## Summary of formation energy, density and volume per atom across crystals that contain rhenium

This table holds formation energy, density and volume per atom of 9 crystals that contain rhenium, each computed with PBE+D3(BJ) using VASP 6.6.1.

| crystal | formation energy (eV/atom) | density (g/cm³) | volume per atom (Å³) |
|---|---|---|---|
| Re2Te3Se (P3m1) | 0.146 | 9.97 | 23.15 |
| TaReTe2S2 (P3m1) | −0.406 | 9.08 | 20.93 |
| TaReSe4 (P-6m2) | −0.471 | 9.31 | 20.31 |
| Re4Se5S3 (Cm) | −0.311 | 9.08 | 18.83 |
| Re4Se3S5 (Cm) | −0.368 | 8.71 | 18.14 |
| Re2Mo2Se3S5 (Pm) | −0.586 | 7.44 | 17.89 |
| ReW2MoS8 (Pmm2) | −0.823 | 7.27 | 17.25 |
| ReMo3S8 (Pm) | −0.855 | 5.91 | 17.12 |
| ReMoS4 (C2/m) | −0.707 | 6.67 | 17.02 |

Where the volume per atom is larger, the density is higher in most cases. TaReTe2S2 and TaReSe4 run against this: TaReTe2S2 has the larger volume per atom (20.93 Å³ against 20.31 Å³), yet its density is lower, 9.08 g/cm³ against 9.31 g/cm³. The density follows from two numbers, the mean atomic mass in u and the volume per atom in Å³. Their ratio times 1.6605 is the density in g/cm³.